# The formation energies of crystals of two elements

Listed below are the formation energies of 9 crystals of two elements, as calculated in the unnamed code with r2SCAN+D4. The mean atomic mass requires no calculation. It is obtained from the formula of each crystal.

<table>
<tr><th>crystal</th><th>formation energy (eV/atom)</th><th>mean atomic mass (u)</th></tr>
<tr><td>V2O5 (C2/m)</td><td>-2.33</td><td>25.98</td></tr>
<tr><td>SrO2 (Pnma)</td><td>-2.12</td><td>39.87</td></tr>
<tr><td>Sr2Sb (I4/mmm)</td><td>-1.04</td><td>99.00</td></tr>
<tr><td>NaSe (P6_3/mmc)</td><td>-0.99</td><td>50.98</td></tr>
<tr><td>ZrSi2 (Cmcm)</td><td>-0.69</td><td>49.13</td></tr>
<tr><td>Rh2Ge (Pnma)</td><td>-0.48</td><td>92.82</td></tr>
<tr><td>AuAl2 (fluorite)</td><td>-0.47</td><td>83.64</td></tr>
<tr><td>CsH (rock salt)</td><td>-0.32</td><td>66.96</td></tr>
<tr><td>W5Ge3 (I4/mcm)</td><td>0.21</td><td>142.14</td></tr>
</table>

The highest formation energy in the table belongs to W5Ge3, at 0.21 eV/atom, while the lowest is that of V2O5, at -2.33 eV/atom. A tendency can be observed for the mean atomic mass to be higher in crystals whose formation energy is higher, though not without exceptions. The tendency does not hold for CsH and Sr2Sb. The formation energy is -0.32 eV/atom for CsH and -1.04 eV/atom for Sr2Sb, but the mean atomic mass of CsH, 66.96 u, is lower than the 99.00 u of Sr2Sb.